The table lists the mean nearest-neighbour distance and density of 10 crystals that contain copper, calculated with CHGNet 0.3.0 in the chgnet package. The column for mean atomic mass reflects only the formula of each crystal, not any calculated property.

| crystal | mean atomic mass (u) | mean nearest-neighbour distance (Å) | density (g/cm³) |
|---|---|---|---|
| SrCu2Sb2 (P4/nmm) | 91.65 | 2.789 | 6.68 |
| BaCu2As2 (I4/mmm) | 82.85 | 2.675 | 6.62 |
| CuPt (P3m1) | 129.31 | 2.624 | 15.33 |
| Ni2CuSn (Amm2) | 74.91 | 2.569 | 9.36 |
| NiCu (R-3m) | 61.12 | 2.508 | 9.06 |
| Al8CoCuRh2 (Cmmm) | 45.35 | 2.476 | 4.69 |
| GaCuSe2 (I-42d) | 72.80 | 2.433 | 5.36 |
| Cu3TeS3Cl (R3m) | 56.23 | 2.328 | 4.56 |
| CuMoF6 (R-3) | 34.19 | 2.004 | 4.10 |
| SrCu2O2 (I4_1/amd) | 49.34 | 1.978 | 5.48 |

On the whole, the mean nearest-neighbour distance increases with the mean atomic mass, though the trend admits exceptions. One departure from the trend concerns Cu3TeS3Cl and Al8CoCuRh2. The mean atomic mass is 56.23 u for Cu3TeS3Cl and 45.35 u for Al8CoCuRh2, while the mean nearest-neighbour distance is 2.328 Å and 2.476 Å respectively, so the mean nearest-neighbour distance of Cu3TeS3Cl is smaller. The mean nearest-neighbour distance is largest for SrCu2Sb2, with 2.789 Å, and smallest for SrCu2O2, with 1.978 Å.